For this exercise, the density and mean nearest-neighbour distance of 9 crystals that contain oxygen were calculated with SevenNet-l3i5, using SevenNet 0.13.0, and collected in the table below. Unlike the other columns, the mean atomic mass was not calculated but taken from the chemical formula.

| crystal | structure | mean atomic mass (u) | density (g/cm³) | mean nearest-neighbour distance (Å) |
|---|---|---|---|---|
| SiO2 | Fddd | 20.0 | 2.369 | 1.6221 |
| SiO2 | I4/mmm | 20.0 | 1.865 | 1.6159 |
| Ca5S4O | I4/mmm | 34.5 | 2.634 | 2.6513 |
| ZrHfSi2O8 | P422 | 37.8 | 6.305 | 1.7722 |
| KTeSeO6 | Imma | 38.0 | 4.363 | 2.0418 |
| ZnGeO2 | R-3m | 42.5 | 6.004 | 2.2461 |
| NbInO4 | Cmmm | 45.3 | 5.832 | 2.0331 |
| BaHfFe2O6 | P4/mmm | 52.4 | 7.246 | 2.0920 |
| BiAsO4 | I4_1/a | 58.0 | 7.346 | 1.8520 |

Of all entries, BiAsO4 had the highest density (7.346 g/cm³) and SiO2 (I4/mmm) the lowest density (1.865 g/cm³). On the whole, the mean atomic mass was higher where the density was higher.

For ZrHfSi2O8 compared with NbInO4, the tendency was reversed. The density was 6.305 g/cm³ against 5.832 g/cm³, while the mean atomic mass was 37.8 u against 45.3 u, so ZrHfSi2O8 had the higher density and still the lower mean atomic mass. Although the atoms of NbInO4 were heavier on average, NbInO4 had the lower density. This followed from the volume per atom, 12.9 Å³ for NbInO4 and 10.0 Å³ for ZrHfSi2O8. Density is mean atomic mass over volume per atom, and the difference in volume outweighed the difference in mass. The 3 crystals that contain silicon had a mean density of 3.513 g/cm³, against 5.571 g/cm³ for the rest.